The band gap, electron affinity and ionisation energy given here for 8 films with (10-10) faces come from HSE06 calculations in VASP. Before these calculations, each structure was relaxed with PBE.

| crystal | crystal structure | film | band gap (eV) | electron affinity (eV) | ionisation energy (eV) |
|---|---|---|---|---|---|
| BN(10-10) | wurtzite | 4.4 Å | 5.517 | 1.0 | 6.6 |
| MgO(10-10) | P6_3/mmc | 12.2 Å | 4.491 | 1.9 | 6.4 |
| AlN(10-10) | wurtzite | 10.8 Å | 3.807 | 2.7 | 6.5 |
| Si(10-10) | R-3 | 3.4 Å, H-capped | 3.571 | 2.4 | 6.0 |
| Cd2SeS(10-10) | – | 8 Å, S at the surface | 2.417 | 4.1 | 6.6 |
| NaS(10-10) | P-62m | 11.1 Å | 1.451 | 3.0 | 4.4 |
| GaSb(10-10) | wurtzite | 15.2 Å | 1.039 | 3.8 | 4.8 |
| InSb(10-10) | wurtzite | 16.1 Å | 0.827 | 4.1 | 4.9 |

As a rule, the band gap is smaller where the electron affinity is larger. Cd2SeS(10-10) is an exception: its electron affinity is larger than that of GaSb(10-10) (4.1 eV against 3.8 eV), yet its band gap is larger (2.417 eV against 1.039 eV).